## Density of states near the Fermi level, change in volume per atom and distance to the site's neighbours computed for point defects in crystals that contain silicon

The table lists density of states near the Fermi level, change in volume per atom and distance to the site's neighbours for 17 point defects in crystals that contain silicon, calculated with PBEsol in VASP 6.6.1.

| crystal | crystal structure | defect | DOS within 0.4 eV of the Fermi level (states/eV per atom) | change in volume (%) | mean distance to neighbours (Å) |
|---|---|---|---|---|---|
| Si5C | Imm2 | 20% B | 0.1 | 0.81 | 2.0238 |
| TaSi4C5 | P3m1 | Ti-doped, cell of 40 atoms | 0.2 | -0.57 | 2.0241 |
| Si3C | R-3m | 4.17% P | 0.2 | 0.89 | 2.0251 |
| Si3Ge2C | Imm2 | 25% P | 0.2 | -2.46 | 2.3172 |
| Mg2ZnSi2GeP6 | Cm | 5.56% S | 0.2 | -0.10 | 2.3715 |
| CoNiSi4 | P4/mmm | 25% As, −1% biaxial strain in the (001) plane | 0.3 | 4.79 | 2.3727 |
| Ta6Ni16Si7 | Fm-3m | Bi-doped, cell of 29 atoms | 0.7 | 4.01 | 2.4267 |
| Ni2PtIrSi4 | Pm | 12.5% As | 0.3 | 1.73 | 2.5624 |
| Ni4Si3Ge | R3 | 12.5% Fe | 0.4 | -1.38 | 2.5763 |
| Ti5Si3 | P6_3/mcm | Nb-doped, cell of 32 atoms | 0.7 | 0.55 | 2.6150 |
| Ni5Pt3Si2Ge2 | P3m1 | 16.7% Zn | 0.4 | -1.05 | 2.6200 |
| HfTiSi2 | P2_1/m | 25% W | 0.4 | -2.77 | 2.6249 |
| Pd2Si | P-62m | 16.7% Ge | 0.2 | 1.06 | 2.6257 |
| Ta3NiSi4 | Pm | 25% As | 0.5 | 4.66 | 2.6300 |
| WSiGe | P4/mmm | 25% Zn | 0.3 | 0.99 | 2.6732 |
| TaSi2 | P6_422 | Zr-doped, cell of 27 atoms | 0.3 | 1.29 | 2.7275 |
| Mo3Si | Pm-3n | 8.33% W | 0.5 | 0.27 | 2.8270 |

The largest change in volume per atom in the table belongs to CoNiSi4 with 25% As (4.79 %), the smallest to HfTiSi2 with 25% W (-2.77 %). From these data, no systematic connection between change in volume per atom and distance to the site's neighbours can be stated.